Calculated maximum shift of a host atom and defect formation energy of copper interstitials

This page gives calculated maximum shift of a host atom and defect formation energy for 11 copper interstitials. The calculations were done in UPET at the PET-OMat-S level.

\begin{tabular}{lrrrr}
\hline
crystal & crystal structure & defect & max. shift of a host atom (Å) & defect formation energy (eV) \\
\hline
MgSe & rock salt & Cu interstitial, cell of 55 atoms & 0.25 & 1.5 \\
RbH & rock salt & Cu interstitial, cell of 33 atoms & 0.90 & 1.3 \\
Th2Cu & I4/mcm & Cu interstitial, cell of 25 atoms & 0.92 & 1.3 \\
AlAs & I-4m2 & Cu interstitial, +1.5\% biaxial strain in the (001) plane, cell of 33 atoms & 0.07 & 1.4 \\
Ga2SbAs & P3m1 & Cu interstitial, cell of 37 atoms & 0.13 & 1.0 \\
Al3Cu2 & P-3m1 & Cu interstitial, cell of 46 atoms & 0.09 & 0.4 \\
AlGa5P6 & Cm & Cu interstitial, cell of 25 atoms & 0.08 & 1.5 \\
Cu2As & P4/nmm & Cu interstitial, cell of 25 atoms & 0.24 & 0.7 \\
Ga2InN3 & Cm & Cu interstitial, cell of 25 atoms & 0.12 & 3.8 \\
Sr2H3I & P-3m1 & Cu interstitial, cell of 25 atoms & 0.81 & 2.0 \\
Si4Ge3C & Cm & Cu interstitial, cell of 33 atoms & 1.30 & 0.4 \\
\hline
\end{tabular}

Sorting by maximum shift of a host atom does not bring the defect formation energy into any recognisable order. The mean defect formation energy is 2.1 eV for the 3 crystals that contain gallium and 1.1 eV for all other crystals in the table.